**Mean nearest-neighbour distance, formation energy and density across a set of crystals of space group Pnma**

We calculated the mean nearest-neighbour distance, formation energy and density of 13 crystals of space group Pnma with PBEsol, running the calculations in VASP 6.6.1. The table gathers the results. Unlike the other values, the mean atomic mass is simply worked out from the formula of each crystal.

| crystal | mean nearest-neighbour distance (Å) | formation energy (eV/atom) | density (g/cm³) | mean atomic mass (u) |
|---|---|---|---|---|
| Ta2C3 | 1.8365 | -0.1480 | 12.370 | 79.6 |
| LiNb2O5 | 1.8883 | -2.5512 | 4.241 | 34.1 |
| Ti2O3 | 2.0334 | -3.0562 | 5.381 | 28.7 |
| NaLiO | 2.1188 | -1.5233 | 2.563 | 15.3 |
| In2O3 | 2.1381 | -1.4749 | 7.768 | 55.5 |
| NiGe | 2.3238 | -0.3739 | 8.312 | 65.7 |
| ZnAsS | 2.3330 | -0.2715 | 4.358 | 57.5 |
| WS2 | 2.3449 | -0.3541 | 7.777 | 82.7 |
| VSi | 2.4050 | -0.4767 | 5.106 | 39.5 |
| YNi | 2.6580 | -0.4274 | 6.344 | 73.8 |
| LiAgTe | 2.7403 | -0.4567 | 6.340 | 80.8 |
| SrCaGe | 3.0950 | -0.6369 | 3.737 | 66.8 |
| Ca2In | 3.2467 | -0.3967 | 3.491 | 65.0 |

Sort the rows by formation energy and the mean atomic mass mostly climbs along with it, so a higher formation energy usually means a higher mean atomic mass. The trend breaks for ZnAsS and LiAgTe: ZnAsS has a higher formation energy (-0.2715 eV/atom, against -0.4567 eV/atom for LiAgTe), but the mean atomic mass of ZnAsS is lower, at 57.5 u against 80.8 u. The 4 crystals that contain oxygen have a mean formation energy of -2.1514 eV/atom. For the others the mean is -0.3935 eV/atom. Scanning the formation energy column, you will find the largest value for Ta2C3, at -0.1480 eV/atom, and the smallest for Ti2O3, at -3.0562 eV/atom.